# Lattice parameter c, elastic constant C33 and elastic constant C11 of crystals of space group P422

This entry collects lattice parameter c, elastic constant C33 and elastic constant C11 of 14 crystals of space group P422. We calculated everything with MACE-MPA-0, using MACE.

| crystal | c (Å) | C33 (GPa) | C11 (GPa) |
|---|---|---|---|
| TaNbS8 | 6.18 | 141 | 120.2 |
| CoNiW8Si2 | 4.83 | 444 | 470.3 |
| HfNbGe2O8 | 4.77 | 420 | 314.4 |
| HfWS8 | 6.31 | 148 | 126.5 |
| Mn2In8NiCu | 5.61 | 75 | 89.0 |
| ZrHfGe2O8 | 4.78 | 452 | 315.7 |
| TaNbTe8 | 6.67 | 78 | 88.1 |
| HfWTe8 | 6.80 | 82 | 74.6 |
| Mn2ZnIn8Cu | 5.51 | 82 | 75.1 |
| Mn2In8CuAg | 5.67 | 76 | 76.4 |
| HfWSe8 | 6.48 | 121 | 94.2 |
| ZrWTe8 | 6.84 | 99 | 77.8 |
| TaNbSe8 | 6.29 | 112 | 109.6 |
| TiWTe8 | 6.66 | 61 | 77.5 |

The elastic constant C33 of ZrHfGe2O8 is highest in the table at 452 GPa, while that of TiWTe8 is lowest at 61 GPa. In most cases the crystal with the higher elastic constant C33 also has the higher elastic constant C11.

HfWTe8 and Mn2In8NiCu don't fit this. The elastic constant C33 of HfWTe8 is higher (82 GPa vs. 75 GPa), but its elastic constant C11 of 74.6 GPa is lower than the 89.0 GPa of Mn2In8NiCu. The elastic constant C33 drops steadily down the group: HfWS8 148 GPa, HfWSe8 121 GPa, HfWTe8 82 GPa.